Computed change in volume per atom and distance to the site's neighbours for selenium-doped crystals

Here are 9 selenium-doped crystals, each with its change in volume per atom and distance to the site's neighbours as calculated with Stillinger-Weber in LAMMPS 22 Jul 2025.

| crystal | crystal structure | defect | change in volume (%) | mean distance to neighbours (Å) |
|---|---|---|---|---|
| Zn5TeS4 | R3m | Se-doped, cell of 30 atoms | 1.194 | 2.463 |
| Cd5Te4S | R3m | Se-doped, cell of 30 atoms | −1.338 | 2.640 |
| Hg2TeS | R3m | Se-doped, cell of 28 atoms | −1.259 | 2.622 |
| ZnS | R3m | Se-doped, cell of 40 atoms | 1.114 | 2.421 |
| CdS | P6_3mc | Se-doped, cell of 48 atoms | 0.464 | 2.588 |
| ZnHgS2 | P6_3mc | Se-doped, cell of 32 atoms | 0.969 | 2.504 |
| HgTe | zinc blende | Se-doped, cell of 32 atoms | −1.118 | 2.663 |
| HgCdTe2 | P-4m2 | Se-doped, cell of 32 atoms | −1.217 | 2.662 |
| CdHgS2 | Pna2_1 | Se-doped, cell of 32 atoms | 0.685 | 2.601 |

By distance to the site's neighbours, Se-doped HgTe comes out on top with 2.663 Å and Se-doped ZnS at the bottom with 2.421 Å. Where the change in volume per atom is larger, the distance to the site's neighbours is usually smaller. Se-doped HgTe and Se-doped Cd5Te4S are an exception. Se-doped HgTe has a larger change in volume per atom than Se-doped Cd5Te4S (−1.118 % and −1.338 %), but a larger distance to the site's neighbours (2.663 Å and 2.640 Å). The mean distance to the site's neighbours is 2.463 Å among the 3 crystals that contain zinc and 2.629 Å among the others.